### Computed band gap, mean nearest-neighbour distance and density for a set of crystals that contain tellurium

Calculated values of the band gap, mean nearest-neighbour distance and density are presented for 14 crystals that contain tellurium. The calculations were carried out with SIESTA at the PW91 level.

```
crystal     structure  band gap (eV)  mean nearest-neighbour distance (Å)  density (g/cm³)
InTe2           P-3m1           0.00                                 3.04             6.50
ZnCdTe2         P-4m2           0.87                                 2.72             5.58
Ba4GeTe4Se        R3m           0.85                                 3.34             5.17
MgZnTe2        Pmn2_1           1.64                                 2.73             4.41
AlGaAg2Te4        I-4           0.59                                 2.71             5.34
TlBiTe2          R-3m           0.46                                 3.26             7.67
La2BeAs2Te      P-6m2           1.23                                 2.59             4.60
Zn3CdTe4        P-43m           1.05                                 2.70             5.54
MgCdTe2           R3m           1.29                                 2.84             4.57
MgCdTe2          P3m1           1.27                                 2.85             4.54
In2TeN           R-3m           0.00                                 2.67             7.17
PdTe2            Pa-3           0.00                                 2.78             7.92
NaBiTe2          R-3m           1.09                                 3.21             6.01
LiBiTe2          R-3m           1.08                                 3.07             6.53
```

The highest density in the table belongs to PdTe2 (7.92 g/cm³), and the lowest to MgZnTe2 (4.41 g/cm³). The band gap and the density broadly move in opposite directions: where the former is larger, the latter is usually lower. One exception is NaBiTe2 relative to Ba4GeTe4Se. The band gap is 1.09 eV for NaBiTe2 and 0.85 eV for Ba4GeTe4Se, but the density of NaBiTe2, 6.01 g/cm³, is higher than the 5.17 g/cm³ of Ba4GeTe4Se.